Using CHGNet 0.3.0+D3(BJ) within the chgnet package, we calculated the change in volume per atom and distance to the site's neighbours of 9 chlorine-doped crystals. The results are collected in the table.

| crystal | crystal structure | defect | change in volume (%) | mean distance to neighbours (Å) |
|---|---|---|---|---|
| WMoSe3S | P3m1 | Cl-doped, cell of 24 atoms | -0.33 | 2.53 |
| Mo2SeS3 | P-3m1 | Cl-doped, cell of 36 atoms | -0.04 | 2.51 |
| Zn2SeS | P-4m2 | Cl-doped, +2% biaxial strain in the (001) plane, cell of 32 atoms | 0.08 | 2.52 |
| WMoSeS3 | P3m1 | Cl-doped, cell of 36 atoms | 0.26 | 2.49 |
| Hg6TeSe3S2 | P3m1 | Cl-doped, cell of 48 atoms | 0.40 | 2.82 |
| Cd2HgSeS2 | P3m1 | Cl-doped, cell of 36 atoms | 0.87 | 2.79 |
| GaS | P6_3/mmc | Cl-doped, cell of 32 atoms | 1.51 | 2.65 |
| SbSBr | Pnma | Cl-doped, cell of 24 atoms | 1.51 | 2.77 |
| MgZnW2O8 | P2 | Cl-doped, cell of 24 atoms | 5.23 | 2.29 |

Among the crystals considered, Cl-doped Hg6TeSe3S2 has the largest distance to the site's neighbours (2.82 Å), while Cl-doped MgZnW2O8 has the smallest (2.29 Å). For the crystals listed, the change in volume per atom shows no evident dependence on the distance to the site's neighbours. Averaged over the 3 crystals that contain tungsten, the distance to the site's neighbours is 2.44 Å. The other crystals average 2.68 Å.